Table: density, volume per atom and maximum atomic spin moment for crystals that contain silicon

Each row of the table is one of 6 crystals that contain silicon. The density, volume per atom and maximum atomic spin moment are given for each. The calculations used PBEsol and were run in the unnamed code.

| crystal | density (g/cm³) | volume per atom (Å³) | max. spin moment of an atom (μB) |
|---|---|---|---|
| DyFe2Si2 (I4/mmm) | 7.65 | 14.3 | 4.79 |
| Mn3Fe6SiGe2 (Immm) | 8.57 | 10.9 | 2.51 |
| TiNi4SiO8 (F-43m) | 5.39 | 9.7 | 1.51 |
| CuSiO3 (Imm2) | 5.38 | 8.6 | 0.51 |
| AlCo2Si (P2_1) | 6.44 | 11.1 | 0.46 |
| VCo2SiGe (Cmcm) | 7.11 | 12.6 | 0.36 |

Now compare volume per atom and density. Crystals with a larger volume per atom mostly have a higher density as well. This is a tendency, not a strict rule. The trend does not hold for every pair. Compare VCo2SiGe with Mn3Fe6SiGe2. The volume per atom of VCo2SiGe is 12.6 Å³, that of Mn3Fe6SiGe2 is 10.9 Å³. But the density of VCo2SiGe is lower, at 7.11 g/cm³ against 8.57 g/cm³. The density follows from two numbers: the mean atomic mass and the volume per atom. Divide the first by the second. If they are in u and Å³, the factor 1.6605 converts the result to g/cm³. Start with the extremes. Mn3Fe6SiGe2 has the highest density in the table, at 8.57 g/cm³. CuSiO3 has the lowest, at 5.38 g/cm³.